Listed below are the work function and density of states near the Fermi level of 11 films with (001) faces, as calculated using LDA and the GPAW code. All structures used here were relaxed beforehand with PBE.

```
crystal	crystal structure	film	work function (eV)	DOS within 0.2 eV of the Fermi level (states/eV per atom)
Zr2HfN3(001)	I4/mmm	20.6 Å	2.5	0.3
TaNb2C3(001)	I4/mmm	6.7 Å	3.9	0.4
Ta2NbC3(001)	Immm	14.3 Å	4.5	0.4
VB(001)	Cmcm	7.4 Å	4.3	0.4
NaIn(001)	Fd-3m	3.7 Å	3.0	0.5
HfVGe(001)	I4/mmm	14.4 Å	3.5	0.7
TiSi2(001)	Fddd	6.4 Å	4.0	0.9
Hf2Cd(001)	I4/mmm	20.6 Å	4.4	1.0
Ti3Al2Ga(001)	P2/m	20.8 Å	4.6	1.0
WSi2(001)	I4/mmm	3.9 Å	4.6	1.1
Ru(001)	–	10 Å, Ru at the surface	5.2	1.5
```

The data suggest that the density of states near the Fermi level is generally higher in crystals whose work function is larger. Not all crystals follow this pattern. The work function is larger for Ta2NbC3(001) (4.5 eV) than for HfVGe(001) (3.5 eV), whereas the density of states near the Fermi level of Ta2NbC3(001) (0.4 states/eV per atom) is lower than that of HfVGe(001) (0.7 states/eV per atom). Among the crystals considered, Ru(001) has the highest density of states near the Fermi level (1.5 states/eV per atom) and Zr2HfN3(001) the lowest (0.3 states/eV per atom).